Crystals that contain niobium: formation energy and volume per atom

Calculations with PET-OMAD-S in UPET provided the formation energy and volume per atom of 11 crystals that contain niobium, which are summarized in the table below.

| crystal | formation energy (eV/atom) | volume per atom (Å³) |
|---|---|---|
| ZrNb3 (Cmmm) | 0.053 | 18.47 |
| Zr3TiNb2N6 (Pm) | -1.695 | 10.96 |
| TaNbW2 (C2/m) | -0.033 | 16.52 |
| Ti3NbSi4 (Pmmm) | -0.567 | 14.55 |
| NbGe2 (P6_222) | -0.452 | 15.87 |
| Nb4AlC3 (P6_3/mmc) | -0.621 | 12.74 |
| Nb3C2N (P6_322) | -0.851 | 10.75 |
| Nb3C2 (P4/mbm) | -0.303 | 11.81 |
| Zr2NbC3 (Immm) | -0.876 | 12.07 |
| Nb2Cd3Sb2P2 (Cmm2) | 0.051 | 24.34 |
| NbN (wurtzite) | -0.880 | 12.83 |

When the crystals are compared pairwise, the one with the higher formation energy mostly has the larger volume per atom too. Against this trend, Nb3C2 has a higher formation energy than NbN (-0.303 eV/atom versus -0.880 eV/atom), and still the volume per atom of Nb3C2 is smaller: 11.81 Å³ against 12.83 Å³. Among the entries, 3 contain nitrogen. Their mean formation energy is -1.142 eV/atom, compared with -0.343 eV/atom for the rest. Among these crystals, ZrNb3 has the highest formation energy (0.053 eV/atom), while Zr3TiNb2N6 has the lowest (-1.695 eV/atom).